The defect formation energy and gap between filled and empty levels shown for these 12 point defects in crystals that contain sulfur come from PBEsol calculations run in GPAW 26.7.0.

\begin{tabular}{lrrrr}
\hline
crystal & crystal structure & defect & defect formation energy (eV) & gap between filled and empty levels (eV) \\
\hline
ZnS & P6\_3mc & S vacancy (site 2 of 2), +1.6\% biaxial strain in the (0001) plane, cell of 31 atoms & 2.227 & 1.52 \\
MgZnCd2S4 & P3m1 & Cd-on-Zn antisite, +0.5\% biaxial strain in the (0001) plane, cell of 32 atoms & 0.173 & 1.52 \\
Sn3Se2S4 & – & Se-on-Sn antisite (next to 5 S and 1 Se), sheet, cell of 27 atoms & 1.938 & 1.06 \\
Zn2Cd2SeS3 & P3m1 & S-on-Se antisite, cell of 32 atoms & -0.302 & 0.87 \\
Pb6SeS5 & P-3m1 & Se-on-S antisite (site 2 of 3), cell of 36 atoms & 0.087 & 0.10 \\
Ba2ZrTe2S2 & I4/mmm & Te interstitial, cell of 36 atoms & 1.243 & 0.07 \\
VCu3S4 & I-42m & Cu-on-V antisite, cell of 32 atoms & 2.711 & 0.00 \\
ReTeS & F-43m & S-on-Te antisite, cell of 24 atoms & -0.035 & 0.00 \\
PtS & P4\_2/mmc & Cu interstitial, −1\% biaxial strain in the (001) plane, cell of 33 atoms & 1.508 & 0.00 \\
MnBiS2Cl & C2/m & Bi-on-Mn antisite (next to 4 Cl and 2 S), cell of 30 atoms & 1.378 & 0.00 \\
Tl8Te3SeS4 & Cmm2 & Se-on-Te antisite (site 2 of 2), cell of 32 atoms & -0.215 & 0.00 \\
Pb3Te2S & I4/mmm & Pb vacancy (next to 4 S and 2 Te), cell of 29 atoms & 1.338 & 0.00 \\
\hline
\end{tabular}

Across these crystals, the gap between filled and empty levels gives no clear guide to the defect formation energy. At 2.711 eV, the defect formation energy of the Cu-on-V antisite in VCu3S4 is the highest in the table. That of the S-on-Se antisite in Zn2Cd2SeS3, at -0.302 eV, is the lowest.

All defects are treated as neutral. Their energies refer to atoms exchanged with the pure elements.